### Crystals of three elements and their computed formation energy and mean nearest-neighbour distance

Using the unnamed code with PBE, the formation energy and mean nearest-neighbour distance were calculated for 10 crystals of three elements, and the table below presents them side by side.

| crystal | formation energy (eV/atom) | mean nearest-neighbour distance (Å) |
|---|---|---|
| Si2SnC (Pmn2_1) | 0.34 | 2.086 |
| Sn2Se6C (C222) | 0.24 | 2.268 |
| CdSnAs2 (I-42d) | -0.14 | 2.668 |
| NbRuN2 (P4/mmm) | -0.14 | 2.158 |
| CrMo7N8 (Cm) | -0.40 | 2.119 |
| Nb2Pd3Te8 (Pbam) | -0.42 | 2.669 |
| Al4As2S3 (P-6m2) | -0.45 | 2.453 |
| CsSn2Cl5 (I4/mcm) | -1.34 | 2.787 |
| IrWO5 (Amm2) | -1.38 | 1.901 |
| Na2GeO3 (Cmc2_1) | -1.77 | 1.949 |

The mean nearest-neighbour distance ranges from 1.901 Å for IrWO5 up to 2.787 Å for CsSn2Cl5, so these two crystals mark the smallest and the largest mean nearest-neighbour distance in the table. The formation energy does not appear to follow the mean nearest-neighbour distance in any clear way for these crystals.